## Computed values for crystals that contain zirconium: mean nearest-neighbour distance and formation energy

The table covers 12 crystals that contain zirconium. Its columns give the mean nearest-neighbour distance and formation energy, as calculated with PBE in VASP. Unlike the other values, the mean atomic mass follows directly from the formula.

| crystal | structure | mean nearest-neighbour distance (Å) | formation energy (eV/atom) | mean atomic mass (u) |
|---|---|---|---|---|
| ZrCu | R-3m | 2.8356 | 0.158 | 77.4 |
| Zr3Mo3Bi2 | R32 | 2.7859 | 0.057 | 122.4 |
| Zr2InMo2Te8 | Imm2 | 2.7652 | -0.480 | 116.2 |
| ZrAs | NiAs type | 2.7636 | -1.096 | 83.1 |
| ZrHfSi4 | Amm2 | 2.5775 | -0.614 | 63.7 |
| Zr2TiMoSi8 | P2 | 2.5640 | -0.512 | 45.9 |
| ZrTiSe4 | Pmmn | 2.5588 | -1.103 | 75.8 |
| Zr8CN7 | Fm-3m | 2.2980 | -1.676 | 52.5 |
| Zr3Hf3CN5 | Cm | 2.2758 | -1.573 | 74.3 |
| Mg2ZrHfO6 | I4/m | 2.1097 | -2.833 | 41.4 |
| CaSc2ZrO6 | R3 | 2.0946 | -3.407 | 31.7 |
| ZrTiNb2O8 | P-42m | 1.9806 | -2.801 | 37.7 |

The table shows a tendency. The larger the mean nearest-neighbour distance, the higher the formation energy, in most cases. ZrAs goes against this tendency when set beside Zr2TiMoSi8. Its mean nearest-neighbour distance is larger (2.7636 Å against 2.5640 Å). Its formation energy is lower (-1.096 eV/atom against -0.512 eV/atom). Among these crystals, the formation energy is highest for ZrCu and lowest for CaSc2ZrO6. The values are 0.158 eV/atom and -3.407 eV/atom.